# Density of states near the Fermi level and mean nearest-neighbour distance of films with (100) faces that contain tin

PBE calculations in GPAW give the density of states near the Fermi level and mean nearest-neighbour distance of the 20 films with (100) faces that contain tin listed here.

```
crystal           crystal structure                     film  DOS within 0.2 eV of the Fermi level (states/eV per atom)  mean nearest-neighbour distance (Å)
BaSn(100)                      Cmcm                   10.7 Å                                                      0.960                                3.273
Ga2SnPb(100)                      –  11 Å, Pb at the surface                                                      0.558                                3.051
Cd2SnTe3(100)                I4/mmm                    6.6 Å                                                      0.388                                3.009
Sn(100)                    I4_1/amd                   11.9 Å                                                      0.511                                3.006
SnSb(100)                    P4/mmm                    9.3 Å                                                      0.564                                2.997
ZrSnTe(100)                  P4/nmm                   10.3 Å                                                      0.450                                2.965
Ge2Sn3(100)                  P4/mbm                   12.0 Å                                                      0.452                                2.923
GaSn(100)                         –  11 Å, Sn at the surface                                                      0.503                                2.895
Y2AlGe2Sn(100)                    –   10 Å, Y at the surface                                                      0.495                                2.862
Ga2GeSn(100)                      –  11 Å, Ge at the surface                                                      0.488                                2.772
SiSn(100)                     I-4m2                   10.7 Å                                                      0.453                                2.745
Ga2SiSn(100)                      –  11 Å, Si at the surface                                                      0.487                                2.722
TiSnAs2Te2(100)                Imm2                    5.5 Å                                                      0.585                                2.707
Cu2AuSn(100)                   Ama2                    4.4 Å                                                      0.450                                2.663
Cu2AgSn(100)                 P2_1/m                   10.0 Å                                                      0.360                                2.646
Ti2SiSn(100)                 Pmn2_1                    7.6 Å                                                      0.788                                2.621
W5Si5Ge3Sn2(100)                  –   8 Å, Sn at the surface                                                      0.546                                2.612
MgCu2SnSe4(100)                C2/m                   19.0 Å                                                      0.319                                2.559
MnGeSn(100)                  P4/nmm                    8.6 Å                                                      0.728                                2.537
Si2GeSnC2(100)                I-4m2                    7.0 Å                                                      0.250                                2.025
```

The mean nearest-neighbour distance does not follow the density of states near the Fermi level in any clear way here.